## Calculated distance to the site's neighbours and change in volume per atom for point defects in crystals that contain sulfur

The table below lists the distance to the site's neighbours and change in volume per atom of 8 point defects in crystals that contain sulfur, all calculated with PET-OMat-S in UPET 0.3.1.

| crystal | crystal structure | defect | mean distance to neighbours (Å) | change in volume (%) |
|---|---|---|---|---|
| LaSO | Cmce | 25% N | 1.667 | -4.310 |
| ZnCd2HgS4 | P3m1 | Al-doped, cell of 32 atoms | 2.313 | -1.493 |
| Li3BiS3 | R3c | 12.5% Pb | 2.710 | -0.172 |
| Zn3HgS4 | Pm | 8.33% Al, +2% biaxial strain in the (010) plane | 2.318 | -0.078 |
| NaCrS2 | R-3m | Cl-doped, −3% biaxial strain in the (0001) plane, cell of 28 atoms | 2.547 | -0.001 |
| Y2Se2S | P-6m2 | As-doped, −1% biaxial strain in the (0001) plane, cell of 35 atoms | 2.581 | 0.127 |
| Zn2Cd2HgS5 | R3m | Se-doped, cell of 30 atoms | 2.570 | 0.969 |
| MnCu2SnS4 | I-42m | 12.5% Br | 2.791 | 5.127 |

The largest distance to the site's neighbours belongs to MnCu2SnS4 with 12.5% Br (2.791 Å). The smallest distance to the site's neighbours belongs to LaSO with 25% N (1.667 Å). As a rule of thumb for this table, the distance to the site's neighbours is larger in crystals whose change in volume per atom is larger. The tendency does not hold everywhere. Compare Cl-doped NaCrS2 and Li3BiS3 with 12.5% Pb: the change in volume per atom is -0.001 % for Cl-doped NaCrS2 and -0.172 % for Li3BiS3 with 12.5% Pb, while the distance to the site's neighbours is 2.547 Å for Cl-doped NaCrS2 and 2.710 Å for Li3BiS3 with 12.5% Pb, so the distance to the site's neighbours of Cl-doped NaCrS2 is smaller.